**Crystals of space group I-4m2 that contain tellurium: heat capacity at 300 K, elastic constant C13 and effective hole mass**

The table that follows gathers 7 crystals of space group I-4m2 that contain tellurium together with their heat capacity at 300 K, elastic constant C13 and effective hole mass. The values are not measured but calculated, with PBEsol as implemented in VASP.

```
crystal    isobaric heat capacity at 300 K (J/(K·mol of atoms))  C13 (GPa)  hole mass (mₑ)
Mg2ZnTe3                                                   23.7       34.2           0.326
MgZn2Te3                                                   24.0       37.0           0.248
BeCd2Te2S                                                  23.0       44.6           0.237
MgCd2Te3                                                   24.1       34.1           0.231
Zn3Te2S                                                    23.8       46.0           0.210
ZnCd2Te3                                                   24.4       37.5           0.151
Cd3Te2S                                                    24.1       40.8           0.147
```

No crystal in the table exceeds Mg2ZnTe3 in effective hole mass (0.326 mₑ), and none falls below Cd3Te2S (0.147 mₑ). Looking down the table, I see that the crystals with a larger effective hole mass mostly show a lower heat capacity at 300 K. I note an exception in Mg2ZnTe3 and BeCd2Te2S. Although Mg2ZnTe3 has a larger effective hole mass (0.326 mₑ) than BeCd2Te2S (0.237 mₑ), its heat capacity at 300 K of 23.7 J/(K·mol of atoms) is higher than the 23.0 J/(K·mol of atoms) found for BeCd2Te2S.